This section reports calculated outward shift of the neighbours, maximum shift of a host atom and maximum atomic spin moment for 9 nickel vacancies. All values were obtained with PBEsol as implemented in VASP.

| crystal | crystal structure | defect | mean outward shift of neighbours (Å) | max. shift of a host atom (Å) | max. spin moment of an atom (μB) |
|---|---|---|---|---|---|
| NiCu | R-3m | Ni vacancy, cell of 31 atoms | -0.019 | 0.038 | 0.182 |
| CoNiSi2 | Pmm2 | Ni vacancy, cell of 31 atoms | -0.039 | 0.051 | 0.219 |
| AlNi3 | Cu3Au type | Ni vacancy, cell of 31 atoms | -0.023 | 0.056 | 0.248 |
| NiPtF6 | R-3 | Ni vacancy, cell of 31 atoms | 0.074 | 0.077 | 1.648 |
| Ni20Sn3B6 | Fm-3m | Ni vacancy (14-fold site), cell of 28 atoms | 0.040 | 0.120 | 0.000 |
| Ni3TeO6 | R3 | Ni vacancy (site 2 of 3), cell of 39 atoms | 0.091 | 0.132 | 1.483 |
| CdNiO2 | R-3m | Ni vacancy, cell of 27 atoms | 0.277 | 0.292 | 1.247 |
| K2NiF4 | I4/mmm | Ni vacancy, cell of 27 atoms | 0.252 | 0.358 | 1.183 |
| NiP2O6 | C2/c | Ni vacancy (site 2 of 2), cell of 35 atoms | 0.255 | 0.635 | 1.805 |

Crystals with a larger maximum shift of a host atom tend to have a larger outward shift of the neighbours as well, although the relation is not strict. Not every pair follows the trend, however. The Ni vacancy in CoNiSi2 has a larger maximum shift of a host atom than the Ni vacancy in NiCu, with 0.051 Å compared with 0.038 Å, but its outward shift of the neighbours of -0.039 Å is smaller than the -0.019 Å of the Ni vacancy in NiCu.